The 8 crystals that contain tin in the table below were treated with rSCAN in GPAW 26.7.0, and their calculated density, Fermi velocity and mean nearest-neighbour distance are listed.

```
crystal     structure  density (g/cm³)  mean Fermi velocity (×10⁵ m/s)  mean nearest-neighbour distance (Å)
AgAu2Sn         P-6m2           11.765                            8.58                               2.8077
PtSn2        fluorite           10.529                            9.38                               2.8085
RhSn2        fluorite            8.809                            8.83                               2.7516
AuSn2        fluorite            9.437                           10.07                               2.9171
GeSn2        fluorite            6.212                            9.85                               2.9969
IrSn2        fluorite           11.082                            8.18                               2.7548
LuCdSn   half-Heusler            8.606                            6.40                               2.9414
InSn             P3m1            7.229                           10.12                               3.2961
```

Of the crystals considered, AgAu2Sn has the highest density, at 11.765 g/cm³, whereas GeSn2, at 6.212 g/cm³, has the lowest. Broadly speaking, the density and the mean nearest-neighbour distance move in opposite directions: where the former is higher, the latter is usually smaller. This tendency is not without exceptions. AgAu2Sn has a higher density than RhSn2 (11.765 g/cm³ against 8.809 g/cm³), yet its mean nearest-neighbour distance is larger (2.8077 Å against 2.7516 Å).